**Table of Fermi velocity, mean nearest-neighbour distance and density of states near the Fermi level: crystals of two elements**

The Fermi velocity, mean nearest-neighbour distance and density of states near the Fermi level of 13 crystals of two elements were computed in GPAW at the PW91 level and are listed here.

\begin{tabular}{lrrrr}
\hline
crystal & structure & mean Fermi velocity (×10⁵ m/s) & mean nearest-neighbour distance (Å) & DOS within 0.2 eV of the Fermi level (states/eV per atom) \\
\hline
Ge3Sn & Fm-3m & 10.41 & 3.0263 & 0.6 \\
Si2Sn & P6/mmm & 9.98 & 2.6722 & 0.6 \\
AlCu & P4/mmm & 9.45 & 2.6179 & 0.3 \\
HfC2 & P6/mmm & 8.77 & 2.0697 & 0.3 \\
Li3In & Fm-3m & 8.36 & 2.8788 & 0.4 \\
TaSi & Cmmm & 8.12 & 2.5983 & 0.4 \\
ScB2 & P6/mmm & 5.93 & 2.0504 & 0.3 \\
MnGa & P4/mmm & 5.23 & 2.6511 & 0.5 \\
TiAl3 & I4/mmm & 4.53 & 2.7219 & 0.4 \\
CsRb & P4/mmm & 4.53 & 5.2311 & 1.0 \\
NbNi3 & I4/mmm & 3.91 & 2.5706 & 0.4 \\
PdRu & P4/mmm & 3.90 & 2.7065 & 1.6 \\
TiPt & CsCl type & 3.89 & 2.7536 & 1.4 \\
\hline
\end{tabular}

Where the density of states near the Fermi level is higher, the mean nearest-neighbour distance is usually larger too. Si2Sn and Li3In run against this tendency: Si2Sn has the higher density of states near the Fermi level (0.6 states/eV per atom against 0.4 states/eV per atom), yet its mean nearest-neighbour distance is smaller, 2.6722 Å against 2.8788 Å. The mean nearest-neighbour distance ranges from 2.0504 Å for ScB2 to 5.2311 Å for CsRb.